Calculated with revPBE+D3(BJ) in CP2K 2026.2, the mean nearest-neighbour distance, band gap and effective electron mass of 6 single layers are summarized in the following table.

\begin{tabular}{lrrr}
\hline
crystal & mean nearest-neighbour distance (Å) & band gap (eV) & electron mass (mₑ) \\
\hline
SnS2 & 2.60 & 1.6 & 0.4 \\
PbO & 2.27 & 2.6 & 0.4 \\
GaN & 1.86 & 2.2 & 0.2 \\
AlN & 1.79 & 3.1 & 0.5 \\
BrO3 & 1.73 & 0.7 & 3.0 \\
BN & 1.45 & 4.7 & 0.9 \\
\hline
\end{tabular}

A larger mean nearest-neighbour distance mostly goes together with a smaller effective electron mass. Exceptions do occur. SnS2 has a larger mean nearest-neighbour distance than GaN (2.60 Å against 1.86 Å), yet its effective electron mass is larger (0.4 mₑ against 0.2 mₑ). The effective electron mass ranges from 0.2 mₑ for GaN to 3.0 mₑ for BrO3.